This table covers 12 crystals of space group Cm. It gives their Young's modulus and volume per atom, calculated with PET-MAD-S 1.6. The program was UPET.

\begin{tabular}{lrr}
\hline
crystal & Young's modulus (GPa) & volume per atom (Å³) \\
\hline
ZnAg2SnSe3S & 42 & 25.4 \\
Ge2Sn2Te3S & 48 & 28.6 \\
Sc4AsN3 & 70 & 17.1 \\
Zn4TeSe3 & 70 & 24.2 \\
In7As3P4 & 72 & 26.8 \\
Al3B5As8 & 142 & 17.4 \\
ScGa2In3N6 & 171 & 13.9 \\
Hf3W4Si5 & 177 & 16.5 \\
Ga6PN5 & 226 & 12.6 \\
TaWMoP3 & 296 & 14.9 \\
WMoSiGe3 & 343 & 14.6 \\
HfSi3Ge2N8 & 433 & 9.7 \\
\hline
\end{tabular}

The Young's modulus ranges from 42 GPa for ZnAg2SnSe3S to 433 GPa for HfSi3Ge2N8. As a rule, the Young's modulus is lower where the volume per atom is larger. The rule is not strict. Not every pair fits. For TaWMoP3 the volume per atom is 14.9 Å³ and the Young's modulus is 296 GPa. For ScGa2In3N6 they are 13.9 Å³ and 171 GPa. The Young's modulus of TaWMoP3 is higher, although its volume per atom is larger. The mean Young's modulus is 318 GPa for the 3 crystals that contain silicon, and 126 GPa for the rest.